### Computed shear modulus and Poisson's ratio across crystals of space group Cm that contain phosphorus

For this exercise we computed the shear modulus and Poisson's ratio of 7 crystals of space group Cm that contain phosphorus with PET-OMat-S, using UPET, and collected the results in the following table. The calculations cannot tell us whether each of these crystals can be made, and a few of them exist only on paper.

```json
[
  {"crystal": "AlB3As2P2", "shear modulus (GPa)": 81.2, "Poisson's ratio": 0.213},
  {"crystal": "Cs4Sb3AsP2", "shear modulus (GPa)": 4.6, "Poisson's ratio": 0.282},
  {"crystal": "B3SbAsP", "shear modulus (GPa)": 106.8, "Poisson's ratio": 0.162},
  {"crystal": "Al3GaB2As4P2", "shear modulus (GPa)": 50.4, "Poisson's ratio": 0.254},
  {"crystal": "Ga8SbP7", "shear modulus (GPa)": 43.8, "Poisson's ratio": 0.239},
  {"crystal": "Al3GaSbAs2P", "shear modulus (GPa)": 36.8, "Poisson's ratio": 0.254},
  {"crystal": "AlGa3Au2P6", "shear modulus (GPa)": 25.4, "Poisson's ratio": 0.340}
]
```

Of all the crystals here, B3SbAsP has the highest shear modulus (106.8 GPa), while Cs4Sb3AsP2 has the lowest (4.6 GPa). Crystals with a higher shear modulus tend to have a lower Poisson's ratio. You can see an exception in Al3GaB2As4P2 and Ga8SbP7: Al3GaB2As4P2 has the higher shear modulus of the two, 50.4 GPa compared with 43.8 GPa, and still its Poisson's ratio (0.254) is higher than that of Ga8SbP7 (0.239).